Density of states near the Fermi level and Fermi velocity across crystals of three elements

These are calculated values, not measured ones: density of states near the Fermi level and Fermi velocity for 8 crystals of three elements, computed with AM05 using VASP. The crystal structures were relaxed with LDA beforehand, and these calculations use those geometries. Unlike the other columns, the mean atomic mass comes from the formula, not from the calculations.

| crystal | DOS within 0.2 eV of the Fermi level (states/eV per atom) | mean atomic mass (u) | mean Fermi velocity (×10⁵ m/s) |
|---|---|---|---|
| Ti2CN (R-3m) | 0.32 | 30 | 6.20 |
| VWN2 (Pmm2) | 0.44 | 66 | 4.09 |
| Cu2IN (I-4m2) | 0.67 | 67 | 3.50 |
| ZrTiGe2 (Amm2) | 0.42 | 71 | 3.65 |
| TaMoN2 (P-3m1) | 0.38 | 76 | 6.33 |
| WMoN2 (Pmm2) | 0.50 | 77 | 5.53 |
| Ti2InAg (P4mm) | 1.00 | 80 | 2.57 |
| Zn2TeSe (R-3m) | 0.30 | 84 | 6.50 |

The Fermi velocity and the density of states near the Fermi level tend to move in opposite directions in this table. WMoN2 has a higher Fermi velocity than ZrTiGe2 (5.53 ×10⁵ m/s vs. 3.65 ×10⁵ m/s), yet the density of states near the Fermi level of WMoN2 is higher: 0.50 states/eV per atom vs. 0.42 states/eV per atom. Zn2TeSe has the highest Fermi velocity in the table at 6.50 ×10⁵ m/s, and Ti2InAg the lowest Fermi velocity at 2.57 ×10⁵ m/s.